### Crystals that contain hydrogen: computed band gaps

Below you will find band gaps of 9 crystals that contain hydrogen. The numbers come from HSE06@PBE calculations run in GPAW. All structures used here come from an earlier relaxation with PBEsol. The mean atomic mass in the table is not a calculated result. It follows directly from the formula.

| crystal | structure | band gap (eV) | mean atomic mass (u) |
|---|---|---|---|
| RbKH2 | P4/mmm | 3.82 | 31.6 |
| InHO2 | Pa-3 | 3.27 | 37.0 |
| CsPH2O4 | P2_1/m | 7.19 | 28.7 |
| AlHO2 | Pnma | 7.85 | 15.0 |
| NaZnHCl2 | Pmmm | 3.57 | 32.1 |
| K2HBr | P4/mmm | 4.21 | 39.8 |
| Li4AsH | I4_1/a | 1.57 | 17.3 |
| LiH2N | Fddd | 4.76 | 5.7 |
| LiH | P6_3/mmc | 2.70 | 4.0 |

For band gap, the range runs from 1.57 eV for Li4AsH up to 7.85 eV for AlHO2. There is no obvious pattern connecting band gap with mean atomic mass in the table. For band gap, the mean is 6.10 eV across the 3 crystals that contain oxygen and 3.44 eV across the others.